Calculated density, volume per atom and formation energy for crystals that contain hafnium

I calculated the density, volume per atom and formation energy of 9 crystals that contain hafnium with PBE in CP2K 2026.2, and the results are in the table below. The mean atomic mass is given by the formula alone, so it is not a calculated result. As a rule, PBE overestimates volumes slightly compared with measurements, and the densities come out slightly too low as a result.

```
crystal       structure  mean atomic mass (u)  density (g/cm³)  volume per atom (Å³)  formation energy (eV/atom)
ZrHfO4           P4/mmm                    56            8.446                  10.9                     -3.4560
Zr4HfNb2N7         C2/m                    59            8.331                  11.8                     -1.6064
HfTaO4             Cmmm                    71            9.605                  12.2                     -3.0638
ZrHfC2           P4/mmm                    73            9.505                  12.8                     -1.0078
ZrHf3SiCN2           Pm                    87           10.519                  13.7                     -1.1297
HfC            P6_3/mmc                    95           10.865                  14.6                     -0.8119
HfTi2VSi4Ge4       C222                    61            6.567                  15.3                     -0.4134
HfAlNi            P-62m                    88            9.339                  15.7                     -0.7030
HfTaSiGe           Pmmm                   115           11.035                  17.3                     -0.3044
```

Looking down the columns, the crystals with the larger volume per atom usually also have the higher formation energy. HfTaO4 and Zr4HfNb2N7 go against this. The volume per atom of HfTaO4 is larger (12.2 Å³ against 11.8 Å³), but its formation energy is lower than that of Zr4HfNb2N7 (-3.0638 eV/atom against -1.6064 eV/atom).

On average, the formation energy is -0.6158 eV/atom for the 3 crystals that contain silicon and -1.7748 eV/atom for the remaining ones. HfTaSiGe has the highest formation energy in the table, -0.3044 eV/atom, and ZrHfO4 the lowest, -3.4560 eV/atom.